## Films that contain silver compared by surface energy and mean nearest-neighbour distance

Listed below are 10 films that contain silver together with their surface energy and mean nearest-neighbour distance, as calculated in UPET at the PET-OMat-S level.

| crystal | crystal structure | film | surface energy (J/m²) | mean nearest-neighbour distance (Å) |
|---|---|---|---|---|
| GaAgBrN(11-20) | R3m | 6.6 Å | 0.30 | 2.1395 |
| Li2AgSb(100) | Cmcm | 12.1 Å | 0.36 | 2.7616 |
| CaAg(100) | Cmcm | 6.1 Å | 0.59 | 3.0146 |
| CuAgAu2Sn2(100) | Immm | 7.9 Å | 0.67 | 2.7165 |
| InNiAg(100) | I4mm | 9.4 Å | 0.84 | 2.5990 |
| AgP2(001) | P2_1/c | 18.1 Å | 0.85 | 2.2875 |
| AgAu3(010) | C2/m | 8.6 Å | 0.86 | 2.8449 |
| CuAg(001) | P2_1/m | 17.9 Å | 1.04 | 2.5916 |
| Al6CoCu2Ag(11-20) | P3m1 | 4.1 Å | 1.14 | 2.4591 |
| Co2Cu4Ag(100) | C2/m | 10.5 Å | 1.81 | 2.4637 |

The mean nearest-neighbour distance and the surface energy show no obvious connection across these crystals. Of the crystals listed, Co2Cu4Ag(100) has the highest surface energy (1.81 J/m²) and GaAgBrN(11-20) the lowest (0.30 J/m²).